These are calculated values, not measured ones: density, density of states near the Fermi level and maximum zone-centre phonon frequency without LO shift for 7 crystals that contain niobium, computed with PBEsol using VASP 6.6.1.

| crystal | structure | density (g/cm³) | DOS within 0.2 eV of the Fermi level (states/eV per atom) | max. phonon at Γ, no LO shift (cm⁻¹) |
|---|---|---|---|---|
| TaNb | P2_1/m | 12.9 | 1.34 | 199.87 |
| TaNb | P4/nmm | 13.0 | 1.33 | 218.36 |
| TiNbGe4 | F222 | 7.6 | 0.34 | 289.94 |
| NbAl3Ni2 | P4/mmm | 6.1 | 0.40 | 361.32 |
| NbMoSi4 | P4/mmm | 6.0 | 0.24 | 400.87 |
| NbInS2 | P-6m2 | 5.6 | 0.31 | 436.97 |
| ScNbC2 | P4/mmm | 5.9 | 0.17 | 617.59 |

Of all entries, ScNbC2 has the highest maximum zone-centre phonon frequency without LO shift (617.59 cm⁻¹), while the maximum zone-centre phonon frequency without LO shift of TaNb (P2_1/m) is lowest (199.87 cm⁻¹). The density of states near the Fermi level and the maximum zone-centre phonon frequency without LO shift tend to move in opposite directions in this table. NbAl3Ni2 and TiNbGe4 go against this: the density of states near the Fermi level of NbAl3Ni2 is higher (0.40 states/eV per atom against 0.34 states/eV per atom), yet its maximum zone-centre phonon frequency without LO shift is higher (361.32 cm⁻¹ against 289.94 cm⁻¹).